## The density of states near the Fermi level and density of crystals of space group R-3m

The 15 crystals of space group R-3m in the table below were calculated with LDA in SIESTA, and for each we give the density of states near the Fermi level and density.

\begin{tabular}{lrr}
\hline
crystal & DOS within 0.2 eV of the Fermi level (states/eV per atom) & density (g/cm³) \\
\hline
Y2C & 0.92 & 4.86 \\
Cu & 0.28 & 9.75 \\
NbNi & 0.97 & 9.17 \\
Zr4HfN5 & 0.30 & 8.82 \\
Mg & 0.38 & 1.87 \\
NiRu & 1.28 & 11.27 \\
Pt3Te4 & 0.33 & 11.33 \\
Al4NiPtRu2 & 0.36 & 9.18 \\
MgAg & 0.31 & 6.31 \\
AlInP2 & 0.48 & 4.70 \\
Ta2Nb2MoC5 & 0.38 & 10.95 \\
ReB3 & 0.33 & 10.28 \\
TiWC2 & 0.30 & 10.74 \\
RuMoN2 & 0.67 & 9.77 \\
Ga2GeSe4 & 0.18 & 5.83 \\
\hline
\end{tabular}

The density is highest for Pt3Te4 (11.33 g/cm³) and lowest for Mg (1.87 g/cm³). We find no clear relation between the density and the density of states near the Fermi level in this table. NiRu and Pt3Te4 have almost the same density (11.27 g/cm³ and 11.33 g/cm³) but a clearly different density of states near the Fermi level: 1.28 states/eV per atom against 0.33 states/eV per atom.